**Calculated density of states near the Fermi level and maximum atomic spin moment for films with (101) faces**

Below are the density of states near the Fermi level and maximum atomic spin moment of 9 films with (101) faces. Each value comes from an r2SCAN calculation carried out in VASP. The geometries were taken from an earlier relaxation with PBEsol, a method different from the one used here.

```
crystal,crystal structure,film,DOS within 0.2 eV of the Fermi level (states/eV per atom),max. spin moment of an atom (μB)
NbMnIr2(101),–,"9 Å, Mn at the surface",0.78,3.941
BaMn2Sb2(101),I4/mmm,8.4 Å,0.40,3.511
FeBi2(101),I4/mcm,6.5 Å,0.53,2.942
FeSn2(101),I4/mcm,8.1 Å,0.55,2.666
NbVIr2(101),–,"9 Å, V at the surface",0.79,1.711
CaCo2As2(101),I4/mmm,3.7 Å,0.58,1.043
Ca3Co6Sb2As4(101),–,"11 Å, Sb at the surface",0.57,1.039
LaCo2P2(101),I4/mmm,3.5 Å,0.75,0.824
Cu3SeO2(101),–,"8 Å, Se at the surface",0.32,0.475
```

Of the crystals in the table, NbMnIr2(101) has the largest maximum atomic spin moment, at 3.941 μB, while Cu3SeO2(101) has the smallest, at 0.475 μB. The density of states near the Fermi level does not follow the maximum atomic spin moment in any clear way here. Among the crystals, 3 contain cobalt. Their maximum atomic spin moment averages 0.969 μB, while that of the others averages 2.541 μB.